Scope: 14 films with (001) faces that contain indium. Quantities: surface energy and mean nearest-neighbour distance. Method: PBEsol, run in GPAW.

| crystal | crystal structure | film | surface energy (J/m²) | mean nearest-neighbour distance (Å) |
|---|---|---|---|---|
| InI(001) | Cmcm | 7.0 Å | 0.20 | 3.21 |
| GaInBi2(001) | P-4m2 | 9.6 Å | 0.29 | 2.97 |
| InBi(001) | P4/nmm | 14.7 Å | 0.30 | 3.07 |
| InS(001) | Pnnm | 7.9 Å | 0.37 | 2.53 |
| InAs(001) | rock salt | 14.1 Å | 0.46 | 2.79 |
| In(001) | Cmce | 12.6 Å | 0.48 | 2.89 |
| GaIn2(001) | I4/mmm | 18.9 Å | 0.49 | 3.06 |
| GaInS3(001) | C2/m | 14.0 Å | 0.68 | 2.35 |
| Ca3In2As4(001) | Pnnm | 6.5 Å | 0.89 | 2.75 |
| InN(001) | rock salt | 13.9 Å | 0.93 | 2.31 |
| ScInN2(001) | I4_1/amd | 4.5 Å | 1.09 | 2.19 |
| YInN2(001) | I4_1/amd | 9.3 Å | 1.12 | 2.28 |
| NbInO4(001) | P2/c | 5.1 Å | 1.15 | 1.90 |
| Sc4InN5(001) | I4/m | 4.5 Å | 1.19 | 2.15 |

The extremes of surface energy are 1.19 J/m² for Sc4InN5(001) and 0.20 J/m² for InI(001). As a rule, the surface energy is lower for the crystals whose mean nearest-neighbour distance is larger. One exception is GaIn2(001) against InS(001): GaIn2(001) has the larger mean nearest-neighbour distance (3.06 Å against 2.53 Å), yet its surface energy is higher (0.49 J/m² against 0.37 J/m²). The mean nearest-neighbour distance of InAs(001), 2.79 Å, is close to that of Ca3In2As4(001), 2.75 Å. Their surface energies differ clearly: 0.46 J/m² against 0.89 J/m².